Overview of formation energy, mean nearest-neighbour distance and lattice parameter c in crystals of space group Cmmm that contain arsenic

For 7 crystals of space group Cmmm that contain arsenic, we calculated the formation energy, mean nearest-neighbour distance and lattice parameter c with LDA in the unnamed plane-wave code, and the results are collected below. No calculation is needed for the mean atomic mass, which is fixed by the chemical formula.

| crystal | mean atomic mass (u) | formation energy (eV/atom) | mean nearest-neighbour distance (Å) | c (Å) |
|---|---|---|---|---|
| NbAsO4 | 39 | −2.17 | 1.987 | 3.082 |
| LiGa2As2 | 59 | −0.02 | 2.602 | 2.733 |
| MgGa2As2 | 63 | 0.10 | 2.581 | 2.721 |
| ZnGa2As2 | 71 | 0.11 | 2.595 | 2.646 |
| Ga2AgAs2 | 79 | 0.12 | 2.623 | 2.672 |
| Ga2CdAs2 | 80 | 0.10 | 2.620 | 2.709 |
| Ga2HgAs2 | 98 | 0.06 | 2.646 | 2.728 |

A higher mean atomic mass tends to go with a larger mean nearest-neighbour distance, although not in every case. Comparing MgGa2As2 and LiGa2As2 shows an exception. The mean atomic mass is higher for MgGa2As2 (63 u) than for LiGa2As2 (59 u). The mean nearest-neighbour distance, however, is smaller for MgGa2As2 (2.581 Å) than for LiGa2As2 (2.602 Å). Of all the entries, Ga2HgAs2 comes out with the largest mean nearest-neighbour distance (2.646 Å) and NbAsO4 with the smallest mean nearest-neighbour distance (1.987 Å).